### A table of volume per atom and density for crystals that contain palladium

We calculated the volume per atom and density of 19 crystals that contain palladium with PBE, using the unnamed code. The results are shown in the table below. The mean atomic mass in the table comes from the formula of each crystal, not from the calculations.

\begin{tabular}{lrrrr}
\hline
crystal & structure & volume per atom (Å³) & density (g/cm³) & mean atomic mass (u) \\
\hline
BaSrPd4Bi4 & C2/m & 27.260 & 9.055 & 149 \\
LaPdBiSb & P4/nmm & 27.061 & 8.837 & 144 \\
Pd2BiSb & P-6m2 & 22.204 & 10.163 & 136 \\
In3Au2Pd2Sn & Pmm2 & 20.552 & 10.806 & 134 \\
La3Ga2TlPd3 & P-6 & 23.434 & 8.502 & 120 \\
NiAgAuPd & Cm & 15.507 & 12.581 & 117 \\
FePd2Pt & Fmmm & 14.740 & 13.062 & 116 \\
PdPtGe2 & Pmn2\_1 & 16.741 & 11.079 & 112 \\
Ag5PdSn2 & Pmm2 & 18.814 & 9.744 & 110 \\
Zn2AuPd & Heusler & 15.252 & 11.817 & 109 \\
Zr2NiPdSn2 & P-4m2 & 20.595 & 7.861 & 97 \\
Ni3Pd2Pt3Si4 & Pm & 13.534 & 11.109 & 91 \\
Mg2PdPt & C2/m & 16.637 & 8.736 & 88 \\
NiPd3PtSi5 & P4mm & 13.846 & 8.557 & 71 \\
Nd2PdO4 & I4/mmm & 14.387 & 7.566 & 66 \\
CoNi6Pd & P4/mmm & 11.511 & 9.332 & 65 \\
Pd2Si3Ge & F222 & 15.697 & 6.519 & 62 \\
La4ZnPdO8 & C2/m & 15.532 & 6.532 & 61 \\
CoNiPdWSi8 & R3m & 14.574 & 6.006 & 53 \\
\hline
\end{tabular}

In this table, a larger volume per atom mostly comes with a higher mean atomic mass. We should read this as a tendency, since not every pair of crystals follows it. One exception is given by La4ZnPdO8 and Ni3Pd2Pt3Si4, with values of volume per atom of 15.532 Å³ and 13.534 Å³ and values of mean atomic mass of 61 u and 91 u. Here the crystal with the larger volume per atom, La4ZnPdO8, has the lower mean atomic mass. On average, the volume per atom is 25.508 Å³ for the 3 crystals that contain bismuth and 16.335 Å³ for all the others. Of all the crystals in the table, BaSrPd4Bi4 has the largest volume per atom, at 27.260 Å³, and CoNi6Pd has the smallest volume per atom, at 11.511 Å³. Zn2AuPd and La4ZnPdO8 have nearly the same volume per atom, 15.252 Å³ and 15.532 Å³, but their mean atomic mass differs clearly: 109 u against 61 u.

Keep in mind that densities from PBE are usually slightly too low, because the volumes it gives are slightly larger than measured.